Surface energy and mean nearest-neighbour distance of films with (11-20) faces that contain beryllium: calculated values

The table lists the surface energy and mean nearest-neighbour distance of 8 films with (11-20) faces that contain beryllium. I calculated all values with PET-OMAD-S in UPET.

```
crystal,crystal structure,film,surface energy (J/m²),mean nearest-neighbour distance (Å)
TiBeB(11-20),P-6m2,6.6 Å,3.4,1.99
Be(11-20),hcp,10.2 Å,2.3,2.18
NaBeAs(11-20),P6_3/mmc,7.6 Å,0.9,2.36
MgBe2As2(11-20),P-3m1,15.1 Å,0.8,2.35
BeGeAs2(11-20),R3m,3.8 Å,0.7,2.26
Be4CdSe2S3(11-20),R3m,7.2 Å,0.4,2.11
BeCdTeSe(11-20),P3m1,6.2 Å,0.3,2.33
Be3HgSe2S2(11-20),R3m,9.1 Å,0.2,2.17
```

Of the crystals in the table, TiBeB(11-20) has the highest surface energy, at 3.4 J/m², and Be3HgSe2S2(11-20) has the lowest surface energy, at 0.2 J/m². The surface energy does not follow the mean nearest-neighbour distance in any clear way here. For Be(11-20) the surface energy is 2.3 J/m² and for Be3HgSe2S2(11-20) it is 0.2 J/m², a clear difference, even though their mean nearest-neighbour distance values, 2.18 Å and 2.17 Å, are nearly the same.